Crystals that contain thorium: calculated density and mean nearest-neighbour distance

The table below lists the density and mean nearest-neighbour distance of 13 crystals that contain thorium, all calculated with r2SCAN in the unnamed plane-wave code.

\begin{tabular}{lrrr}
\hline
crystal & structure & density (g/cm³) & mean nearest-neighbour distance (Å) \\
\hline
Th2In & I4/mcm & 10.4 & 3.225 \\
ThZnIr & P-62m & 13.3 & 2.794 \\
Th2AlAu3 & P-6m2 & 13.1 & 2.882 \\
ThNi2B2C & I4/mmm & 9.3 & 1.891 \\
Th2Al & I4/mcm & 9.6 & 3.106 \\
Th2SbPTe2 & P-4m2 & 8.5 & 3.154 \\
ThYP4 & Pmn2\_1 & 6.0 & 2.722 \\
Th3YN4 & Pm-3m & 10.4 & 2.557 \\
ThRh2 & P6\_3/mmc & 12.8 & 2.798 \\
ThAl2Pt & Cmcm & 9.9 & 2.792 \\
ThGa2Ru2 & I4/mmm & 10.5 & 2.610 \\
Th2Ga & I4/mcm & 10.7 & 3.104 \\
Th2SiGeTe2 & P4/nmm & 8.3 & 3.088 \\
\hline
\end{tabular}

The density spans from 6.0 g/cm³ for ThYP4 up to 13.3 g/cm³ for ThZnIr. If we set the mean nearest-neighbour distance against the density, no clear pattern emerges for these crystals. By mean nearest-neighbour distance alone, ThZnIr (2.794 Å) and ThAl2Pt (2.792 Å) are hard to tell apart. Their densities, 13.3 g/cm³ and 9.9 g/cm³, are clearly different. The series Th2Al 9.6 g/cm³, Th2Ga 10.7 g/cm³, Th2In 10.4 g/cm³ replaces one element by the next one down its group, but the density shows no steady trend.